### Elastic constant C33, minimum direct gap, Debye temperature and elastic constant C13 of crystals of space group P4/mmm

The table lists the elastic constant C33, minimum direct gap, Debye temperature and elastic constant C13 of 6 crystals of space group P4/mmm. All values were calculated with SCAN in VASP.

| crystal | C33 (GPa) | minimum direct gap (eV) | elastic Debye temperature (K) | C13 (GPa) |
|---|---|---|---|---|
| Ba2ZrSnO6 | 322.4 | 3.27 | 538.3 | 90.65 |
| MgZrAl2O6 | 396.9 | 3.09 | 806.9 | 122.34 |
| ZrAl2PbO6 | 374.2 | 3.07 | 670.0 | 129.84 |
| CaZrAl2O6 | 427.6 | 2.85 | 873.2 | 118.84 |
| SrZrAl2O6 | 403.5 | 2.74 | 808.0 | 120.06 |
| Ba2ZrPbO6 | 275.3 | 1.18 | 459.2 | 79.19 |

CaZrAl2O6 has the highest Debye temperature, at 873.2 K, and Ba2ZrPbO6 the lowest, at 459.2 K. Without exception, the order by elastic constant C33 matches the order by Debye temperature. Replacing one element by the next in its group does not shift the Debye temperature in a fixed direction: MgZrAl2O6 806.9 K, CaZrAl2O6 873.2 K, SrZrAl2O6 808.0 K.